In this example we computed the density, band gap and mean nearest-neighbour distance of 11 crystals of space group R-3. Every calculation used PW91 and was run in VASP.

```
crystal   density (g/cm³)  band gap (eV)  mean nearest-neighbour distance (Å)
Si                  2.552          0.000                               2.3667
LiNbF6              2.848          5.301                               1.9345
MgSiO3              3.694          5.872                               1.8280
MgTiO3              3.803          3.483                               1.9137
MnWF6               4.464          0.000                               1.9982
BaSnB2O6            4.673          3.607                               1.5899
MgSnO3              5.436          2.600                               2.0645
Ge                  5.521          0.000                               2.5210
ZnPtF6              5.860          1.933                               1.9825
Cu5AgSn6            7.810          0.000                               2.6346
NiCu5Sn6            7.920          0.000                               2.5946
```

The mean nearest-neighbour distance and the band gap tended to move in opposite directions. Crystals whose mean nearest-neighbour distance was larger mostly had a band gap that was smaller. The trend did not hold for every pair. LiNbF6 had the larger mean nearest-neighbour distance (1.9345 Å against 1.9137 Å), yet its band gap (5.301 eV) was larger than that of MgTiO3 (3.483 eV). Band gaps calculated with PW91 are usually smaller than measured ones.